## Data on crystals of three elements: transverse speed of sound, mean nearest-neighbour distance, longitudinal speed of sound and band gap

The table below lists the transverse speed of sound, mean nearest-neighbour distance, longitudinal speed of sound and band gap of 8 crystals of three elements, calculated with PBEsol in VASP.

| crystal | structure | transverse speed of sound (km/s) | mean nearest-neighbour distance (Å) | longitudinal speed of sound (km/s) | band gap (eV) |
|---|---|---|---|---|---|
| Mn2FeCo | Heusler | 3.52 | 2.42 | 6.6 | 0.00 |
| NaLi3S2 | Pn-3m | 3.48 | 2.57 | 6.2 | 3.35 |
| PbZrO3 | cubic perovskite | 3.19 | 2.24 | 5.9 | 2.33 |
| TiCu2Mo | Pmmm | 2.67 | 2.58 | 5.6 | 0.00 |
| NiPt2Os | P4/mmm | 2.64 | 2.67 | 5.0 | 0.00 |
| Mg3PbSe4 | P-43m | 1.03 | 2.63 | 3.4 | 1.34 |
| CsKS3 | Cmc2_1 | 1.72 | 2.56 | 3.1 | 1.39 |
| Na2CdSe2 | Ibam | 1.53 | 2.75 | 3.0 | 1.26 |

On the whole, the longitudinal speed of sound follows the transverse speed of sound, with a higher transverse speed of sound usually accompanied by a higher longitudinal speed of sound. One case against the tendency: CsKS3, with a higher transverse speed of sound than Mg3PbSe4 (1.72 km/s against 1.03 km/s), has a longitudinal speed of sound of 3.1 km/s, which is lower than the 3.4 km/s of Mg3PbSe4. Among these crystals, the highest transverse speed of sound belongs to Mn2FeCo, at 3.52 km/s, and the lowest to Mg3PbSe4, at 1.03 km/s.